## Crystals of space group F-43m that contain boron and their volume per atom and density

Below, the table shows the volume per atom and density of 9 crystals of space group F-43m that contain boron, as we calculate them with PBE in VASP 6.6.1. Unlike the other columns, the mean atomic mass is not a calculated result but follows from the formula. The densities may be slightly too low, since PBE usually gives volumes a little larger than measured.

```
crystal  mean atomic mass (u)  volume per atom (Å³)  density (g/cm³)
GaBAs4                  63.37                 20.14              5.2
Zr2B                    64.42                 18.80              5.7
ZrB4C2                  22.64                 12.18              3.1
W2B5                    60.25                 11.60              8.6
TiB5                    16.99                  7.46              3.8
B5P                     14.17                  7.35              3.2
RuB5                    25.85                  7.33              5.9
SiB4N                   14.22                  7.26              3.3
SiB5                    13.69                  7.20              3.2
```

GaBAs4 has the largest volume per atom in the table (20.14 Å³), and SiB5 has the smallest volume per atom (7.20 Å³). Most crystals follow one pattern here: the larger the volume per atom, the higher the mean atomic mass. TiB5 does not follow this trend. Its volume per atom is larger than that of RuB5 (7.46 Å³ against 7.33 Å³), but its mean atomic mass is lower (16.99 u against 25.85 u).